Computed band gap and volume per atom of crystals of space group C2/m

For 7 crystals of space group C2/m I ran AM05 calculations in SIESTA. The table gives the resulting band gap and volume per atom.

| crystal | band gap (eV) | volume per atom (Å³) |
|---|---|---|
| Y2AlSi2Pb | 0.00 | 21.3 |
| Zn4Te2SeS | 0.00 | 19.6 |
| AgBiO2 | 0.95 | 18.5 |
| NbAs2 | 0.00 | 17.8 |
| AgSbO2 | 1.52 | 17.3 |
| AgAsO2 | 1.78 | 15.3 |
| Ga2O3 | 2.01 | 10.7 |

A larger volume per atom tends to go with a smaller band gap, though not in every case. One exception: AgBiO2 has a larger volume per atom than NbAs2, 18.5 Å³ against 17.8 Å³, but its band gap is larger, 0.95 eV against 0.00 eV. AgAsO2 15.3 Å³, AgSbO2 17.3 Å³, AgBiO2 18.5 Å³: one element moves down the periodic table, and the volume per atom goes up at each step. Band gaps calculated with AM05 are usually smaller than measured ones.